### Calculated maximum shift of a host atom and defect formation energy of point defects in crystals that contain ruthenium

We ran PBE calculations in VASP for 11 point defects in crystals that contain ruthenium. The table gives the resulting maximum shift of a host atom and defect formation energy for each of them.

\begin{tabular}{lrrrr}
\hline
crystal & crystal structure & defect & max. shift of a host atom (Å) & defect formation energy (eV) \\
\hline
Al6Co5Ru & P4/mmm & Al-on-Co antisite (site 2 of 3), cell of 24 atoms & 0.1 & 1.44 \\
IrRu & P4/mmm & Ir vacancy, cell of 31 atoms & 0.0 & 2.81 \\
LaRu3C2 & P6/mmm & O interstitial, cell of 37 atoms & 0.7 & 0.17 \\
CaRuN2 & R3m & Ca vacancy, cell of 27 atoms & 0.3 & 2.25 \\
RuTeSe & Pmn2\_1 & Ru-on-Se antisite, cell of 24 atoms & 0.1 & 3.21 \\
SrRuO3 & Cmcm & Ru vacancy, cell of 29 atoms & 0.4 & 2.22 \\
Al2Ru & I4/mmm & Al-on-Ru antisite, cell of 27 atoms & 0.1 & 0.61 \\
RuMoP & P-62m & H interstitial, cell of 28 atoms & 0.1 & 0.62 \\
Al4CoNiRu2 & R-3m & Co-on-Ru antisite, cell of 32 atoms & 0.0 & 0.32 \\
Ti4TaNbRu6 & I4mm & Ta-on-Ti antisite (site 3 of 4), cell of 24 atoms & 0.0 & 0.95 \\
Al2NiAgRu & I4mm & Al-on-Ru antisite, cell of 25 atoms & 0.1 & -0.31 \\
\hline
\end{tabular}

- We see no clear connection between the maximum shift of a host atom and the defect formation energy across these crystals.
- The Ru-on-Se antisite in RuTeSe stands out with the highest defect formation energy in the table (3.21 eV), and the Al-on-Ru antisite in Al2NiAgRu has the lowest defect formation energy (−0.31 eV).
- The mean defect formation energy is 0.52 eV among the 4 crystals that contain aluminium and 1.75 eV among the rest.

Defect energies are for neutral defects, with atoms exchanged with the pure elements.